For 11 crystals that contain nitrogen I calculated the density, volume per atom and formation energy with MACE-MPA-0, using MACE 0.3.16, and the following table sets out the results. I have included the mean atomic mass, but it was not calculated in the same sense as the other columns. It comes from the formula alone.

\begin{tabular}{lrrrrr}
\hline
crystal & structure & density (g/cm³) & volume per atom (Å³) & mean atomic mass (u) & formation energy (eV/atom) \\
\hline
GdYN2 & P4/mmm & 7.49 & 15.20 & 68.54 & -1.69 \\
Si2PN3 & P2\_1 & 3.16 & 11.30 & 21.53 & -0.12 \\
Cu6PdRhN2 & P4/mmm & 8.87 & 11.59 & 61.86 & 0.21 \\
La2HfN2O2 & P-6m2 & 7.47 & 16.39 & 73.76 & -2.34 \\
AlGaInN3 & C2/m & 6.75 & 10.39 & 42.26 & -0.26 \\
TaMoCN & P4/mmm & 11.94 & 10.53 & 75.73 & -0.48 \\
Sc3HfN4 & Pm-3m & 6.72 & 11.41 & 46.17 & -2.00 \\
Hf3CrN4 & C2/m & 12.13 & 11.02 & 80.44 & -1.44 \\
Ta4CN3 & Cmmm & 14.59 & 11.06 & 97.23 & -0.88 \\
AlGa5PN5 & P3m1 & 5.20 & 12.69 & 39.72 & -0.53 \\
Sc3GaN4 & Pm-3m & 4.85 & 11.16 & 32.58 & -1.43 \\
\hline
\end{tabular}

On the whole, crystals with a higher mean atomic mass also have a higher density, though the rule is not strict. Compare La2HfN2O2 and Cu6PdRhN2. The mean atomic mass is 73.76 u for La2HfN2O2 and 61.86 u for Cu6PdRhN2, the density 7.47 g/cm³ and 8.87 g/cm³. Here the crystal with the higher mean atomic mass has the lower density, contrary to the trend. Why is La2HfN2O2 the less dense one despite its heavier atoms? Its volume per atom of 16.39 Å³ exceeds the 11.59 Å³ of Cu6PdRhN2, and that outweighs the extra mass. Of the crystals in the table, 3 contain gallium. Their mean density is 5.60 g/cm³, against 9.05 g/cm³ for the remaining ones. Of the crystals in the table, Ta4CN3 has the highest density (14.59 g/cm³) and Si2PN3 the lowest (3.16 g/cm³).